Worked example: band gap and mean nearest-neighbour distance of crystals of space group P3m1

We start from 13 crystals of space group P3m1. For each of them the table gives the band gap and mean nearest-neighbour distance, calculated at the LDA level with CP2K.

| crystal | band gap (eV) | mean nearest-neighbour distance (Å) |
|---|---|---|
| MgCoO2 | 0.000 | 1.93 |
| AlBiSb2Te5 | 0.000 | 3.00 |
| Ga3InTe4 | 0.000 | 2.60 |
| Si5C | 0.000 | 2.11 |
| YAl2N3 | 2.300 | 1.93 |
| Ti3GeO8 | 3.505 | 1.76 |
| GeBi3SbTe7 | 0.232 | 3.03 |
| ZnCd3Se4 | 0.460 | 2.54 |
| Al4AsP3 | 1.599 | 2.37 |
| Al4AsN3 | 0.000 | 1.94 |
| Si6GeC5 | 0.000 | 1.91 |
| ScBSb2 | 0.000 | 2.38 |
| Sn3Se4S2 | 0.407 | 2.64 |

The mean nearest-neighbour distance ranges from 1.76 Å for Ti3GeO8 to 3.03 Å for GeBi3SbTe7. Sorting the crystals by band gap does not bring any order into the mean nearest-neighbour distance.